The data set covers 9 boron vacancies. For each of them it gives the defect formation energy and maximum gap near the Fermi level, calculated with r2SCAN using GPAW.

| crystal | crystal structure | defect | defect formation energy (eV) | max. gap near the Fermi level (eV) |
|---|---|---|---|---|
| B6PN5 | R3 | B vacancy (site 4 of 4), cell of 47 atoms | 5.00 | 3.8 |
| AlBN2 | P3m1 | B vacancy, cell of 35 atoms | 6.38 | 3.5 |
| BAsO4 | I-4 | B vacancy, cell of 29 atoms | 10.64 | 2.1 |
| InBO3 | R-3c | B vacancy, cell of 39 atoms | 11.21 | 1.7 |
| GaB2As3 | Imm2 | B vacancy, cell of 29 atoms | 2.01 | 0.7 |
| B6P | R-3m | B vacancy (next to 5 B and 1 P), cell of 27 atoms | 4.81 | 0.7 |
| B3AsP2 | I-4m2 | B vacancy (next to 2 As and 2 P), cell of 29 atoms | 3.50 | 0.6 |
| BP | wurtzite | B vacancy, cell of 35 atoms | 4.05 | 0.6 |
| InBSbP | R3m | B vacancy, cell of 27 atoms | 1.03 | 0.4 |

Of all entries, the B vacancy in InBO3 has the highest defect formation energy (11.21 eV) and the B vacancy in InBSbP the lowest (1.03 eV). A higher defect formation energy usually goes with a larger maximum gap near the Fermi level in this table, with some exceptions. For the B vacancy in InBO3 and the B vacancy in B6PN5 the tendency is reversed: defect formation energy 11.21 eV against 5.00 eV, maximum gap near the Fermi level 1.7 eV against 3.8 eV, so the B vacancy in InBO3 has the higher defect formation energy but the smaller maximum gap near the Fermi level. Likewise, the B vacancy in BP has a higher defect formation energy than the B vacancy in GaB2As3 (4.05 eV and 2.01 eV, respectively), while its maximum gap near the Fermi level is smaller than that of the B vacancy in GaB2As3 (0.6 eV against 0.7 eV). For the crystals that contain phosphorus, 5 in number, the mean defect formation energy is 3.68 eV. The rest come to 7.56 eV. The defects are neutral, and their energies are for atoms exchanged with the pure elements.